## Calculated degree of spin polarisation near the Fermi level, formation energy and maximum atomic spin moment for crystals of four elements

We take 8 crystals of four elements and compare their degree of spin polarisation near the Fermi level, formation energy and maximum atomic spin moment, calculated with PBE using VASP 6.6.1. Unlike the other columns, the mean atomic mass is fixed by the formula rather than calculated.

| crystal | mean atomic mass (u) | degree of spin polarisation (%) | formation energy (eV/atom) | max. spin moment of an atom (μB) |
|---|---|---|---|---|
| Mn2Fe2Ni5Pt (P4mm) | 71.01 | 43.6 | -0.0290 | 3.42 |
| Fe4CoNi2Pt (P4/mmm) | 74.35 | 75.1 | 0.0045 | 2.79 |
| Na2CoRuO4 (C2/m) | 33.75 | 71.5 | -1.1776 | 2.63 |
| CoNiPdPt (Pmmm) | 104.78 | 70.6 | -0.0193 | 1.98 |
| La2TiVO6 (P4/mmm) | 47.26 | 24.7 | -3.0562 | 1.50 |
| Al2FeCoAs2 (R-3m) | 53.10 | 28.7 | -0.2931 | 0.37 |
| CdCu2GeO4 (P-3m1) | 47.02 | 35.2 | -0.7146 | 0.20 |
| MgNiPd2O4 (C2/m) | 44.98 | 18.4 | -1.1199 | 0.10 |

The highest formation energy belongs to Fe4CoNi2Pt, at 0.0045 eV/atom, and the lowest formation energy to La2TiVO6, at -3.0562 eV/atom. On the whole, the crystals with a higher mean atomic mass are also the ones with a higher formation energy. Take La2TiVO6 and MgNiPd2O4: the mean atomic mass is higher for La2TiVO6 (47.26 u against 44.98 u), but the formation energy is lower (-3.0562 eV/atom against -1.1199 eV/atom). With mean atomic mass values of 47.26 u and 47.02 u, La2TiVO6 and CdCu2GeO4 are close. Their formation energies, -3.0562 eV/atom and -0.7146 eV/atom, are far apart. Averaged over the 4 crystals that contain oxygen, the formation energy is -1.5171 eV/atom, against -0.0842 eV/atom for the rest. One limit of these calculations is that they do not show whether the crystals can be made. Some of them are purely on paper.